Maximum zone-centre phonon frequency without LO shift, minimum optical phonon frequency and transverse speed of sound across crystals of space group Cm

We ran MACE-MPA-0+D3(BJ) in MACE on 12 crystals of space group Cm. What came out is the maximum zone-centre phonon frequency without LO shift, minimum optical phonon frequency and transverse speed of sound you see in the table.

| crystal | max. phonon at Γ, no LO shift (cm⁻¹) | min. optical phonon at Γ (cm⁻¹) | transverse speed of sound (km/s) |
|---|---|---|---|
| Zn3Cd5Se8 | 222 | 25 | 1.671 |
| ZnCdHgTe3 | 175 | 27 | 1.489 |
| MgZnHgTe3 | 250 | 31 | 1.596 |
| MgCd2Te2Se | 276 | 32 | 1.568 |
| Zn3Cd5S8 | 321 | 33 | 2.027 |
| ZnBeHgTe3 | 476 | 34 | 1.770 |
| CdSn5O6 | 455 | 44 | 1.639 |
| Y7AlN8 | 558 | 70 | 3.276 |
| Mg2ScGa3O8 | 681 | 99 | 3.581 |
| BeSnS2 | 487 | 119 | 2.255 |
| Y2Sc3AlN6 | 654 | 127 | 4.934 |
| ScAlO3 | 803 | 147 | 4.531 |

Which crystal has the highest maximum zone-centre phonon frequency without LO shift? That's ScAlO3, at 803 cm⁻¹. The lowest belongs to ZnCdHgTe3, at 175 cm⁻¹. Put the maximum zone-centre phonon frequency without LO shift next to the minimum optical phonon frequency. Mostly, when one goes up, so does the other. The trend isn't perfect. Compare Zn3Cd5Se8 with ZnCdHgTe3. Maximum zone-centre phonon frequency without LO shift: 222 cm⁻¹ and 175 cm⁻¹. Minimum optical phonon frequency: 25 cm⁻¹ and 27 cm⁻¹. So Zn3Cd5Se8 has the higher maximum zone-centre phonon frequency without LO shift, but its minimum optical phonon frequency is lower.